## Calculated Debye temperature, volume per atom and longitudinal speed of sound for crystals that contain platinum

Using UPET and PET-OMat-S, the Debye temperature, volume per atom and longitudinal speed of sound were calculated for 15 crystals that contain platinum. The results are tabulated below. Unlike the other columns, the mean atomic mass is obtained from the formula rather than from the calculations.

```
crystal      structure  elastic Debye temperature (K)  mean atomic mass (u)  volume per atom (Å³)  longitudinal speed of sound (km/s)
MnFeNi5Pt         Imma                         431.83                  74.9                11.865                                5.37
Co2NiPtSi4        Pmm2                         395.56                  60.5                12.281                                5.73
Fe3NiPt2          C2/m                         338.31                 102.7                13.178                                4.63
Ni3PtMo4        P4/mmm                         403.34                  94.4                13.716                                5.57
NiPtIr2           P3m1                         305.56                 159.6                14.063                                4.55
NiPt2Os         P4/mmm                         329.65                 159.8                14.173                                4.65
Mn2Pt             Immm                         314.41                 101.7                14.358                                4.72
AlCuPt2           P3m1                         278.87                 120.2                14.515                                4.25
Ti3PtSi4            Pm                         399.34                  56.4                14.975                                5.82
MnFePt6          Fm-3m                         280.97                 160.2                15.024                                4.16
PdPtSi           P-43m                         219.69                 109.9                15.703                                4.28
LiMgPtSn         F-43m                         263.66                  86.3                17.041                                3.93
LaCuPt4           Cmmm                         252.94                 163.8                18.332                                3.97
Hf2PdPtSiGe       Pmm2                         296.81                 126.5                19.077                                4.58
Pt4Se3S            P-1                         229.90                 131.2                19.575                                3.96
```

The highest Debye temperature in the table belongs to MnFeNi5Pt (431.83 K), and the lowest to PdPtSi (219.69 K). There is a general tendency for the longitudinal speed of sound to increase along with the Debye temperature, with some departures from it. One departure concerns LiMgPtSn and PdPtSi. The Debye temperature is 263.66 K for LiMgPtSn and 219.69 K for PdPtSi, while the longitudinal speed of sound is 3.93 km/s and 4.28 km/s respectively, so the longitudinal speed of sound of LiMgPtSn is lower despite the higher Debye temperature. Likewise, MnFeNi5Pt has a higher Debye temperature than Co2NiPtSi4 (431.83 K and 395.56 K, respectively), but a lower longitudinal speed of sound (5.37 km/s and 5.73 km/s). A mean Debye temperature of 367.38 K is found for the 6 crystals that contain nickel, against 281.84 K for all other entries.